## Results for crystals that contain selenium: net spin moment per atom and density of states near the Fermi level

The table below lists the net spin moment per atom and density of states near the Fermi level of 9 crystals that contain selenium, calculated with vdW-DF-C09 in SIESTA. Structural relaxation was carried out separately, with PBE+D3(BJ), prior to these calculations. For clarity, the mean atomic mass is derived from the formula and is not a calculated result.

```
crystal    structure  mean atomic mass (u)  net moment per atom (μB)  DOS within 0.2 eV of the Fermi level (states/eV per atom)
NbReSe2S2       P3m1                 83.53                      0.00                                                        0.8
TaReSe2S2       P3m1                 98.20                      0.02                                                        0.7
TaReSeS3        P3m1                 90.39                      0.02                                                        0.7
V2SeS3          P3m1                 46.17                      0.24                                                        0.5
ReWSeS3         P3m1                 90.87                      0.06                                                        0.5
VAlTe2Se2         Pm                 81.84                      0.17                                                        0.5
ZrVSe2S2          Pm                 60.70                      0.17                                                        0.5
VSn2Se6        P-3m1                 84.69                      0.13                                                        0.4
MnAlGaSe4        R3m                 66.79                      0.64                                                        0.2
```

At the upper end of the net spin moment per atom values is MnAlGaSe4 with 0.64 μB. At the lower end is NbReSe2S2 with 0.00 μB. Crystals with a larger net spin moment per atom tend to have a lower density of states near the Fermi level, although the trend is not strict.

This does not hold for V2SeS3 and VSn2Se6. Although the net spin moment per atom of V2SeS3 is larger (0.24 μB compared with 0.13 μB), its density of states near the Fermi level is higher (0.5 states/eV per atom compared with 0.4 states/eV per atom). Averaged over the 4 crystals that contain rhenium, the net spin moment per atom is 0.03 μB. For the rest of the table the mean is 0.27 μB.